Point defects in crystals that contain strontium and their distance to the site's neighbours and change in volume per atom

Calculations with SevenNet at the SevenNet-0 level have now been completed for 17 point defects in crystals that contain strontium, and the table gives their distance to the site's neighbours and change in volume per atom.

```
crystal     crystal structure                                                               defect  mean distance to neighbours (Å)  change in volume (%)
Sr2MgB2O6                C2/m                                                               25% Ge                           1.7539                  4.15
Sr2SeS                 P4/nmm                                                               25% Sb                           3.2234                  3.65
SrHF                    I-4m2  S-doped, +0.75% biaxial strain in the (001) plane, cell of 24 atoms                           2.7004                  3.39
Sr2CuAsO6               Fm-3m                                           Sn-doped, cell of 40 atoms                           2.0428                  2.65
SrAu2O4                I4_1/a                                           Ba-doped, cell of 28 atoms                           2.7770                  2.37
Sr4TaAlO8                C2/m                                                              12.5% N                           2.0157                  1.80
SrMg2As2                P-3m1   Sb-doped, −3% biaxial strain in the (0001) plane, cell of 30 atoms                           2.8719                  1.54
SrClF                  P4/nmm                                                              12.5% O                           2.4720                  0.33
SrAgSeF                P4/nmm                                                               25% As                           2.6956                  0.32
SrPt3P                 P4/nmm                                            K-doped, cell of 30 atoms                           3.3439                  0.07
SrLa2Se2S2                 Cc                                                                25% P                           3.1701                  0.05
Sr2HfRuO6                I4/m                                            K-doped, cell of 30 atoms                           2.9089                 -0.01
SrTiO3                    R3m                                           Fe-doped, cell of 35 atoms                           2.0046                 -0.20
SrAs2O6                 P-31m                                           Ge-doped, cell of 27 atoms                           1.9187                 -0.23
Sr2TiSnO6                I4/m                                            V-doped, cell of 40 atoms                           1.9657                 -0.24
Ba2SrO3                 P-3m1                                                             12.5% La                           2.5190                 -1.40
SrHfSb2                  R-3m                                           Si-doped, cell of 28 atoms                           2.8798                 -1.71
```

As far as this table goes, knowing the distance to the site's neighbours says little about the change in volume per atom. Of the crystals listed, 9 contain oxygen. Their mean distance to the site's neighbours is 2.2118 Å, while the remaining ones average 2.9196 Å. Ranked by distance to the site's neighbours, K-doped SrPt3P stands at the top with 3.3439 Å and Sr2MgB2O6 with 25% Ge at the bottom with 1.7539 Å.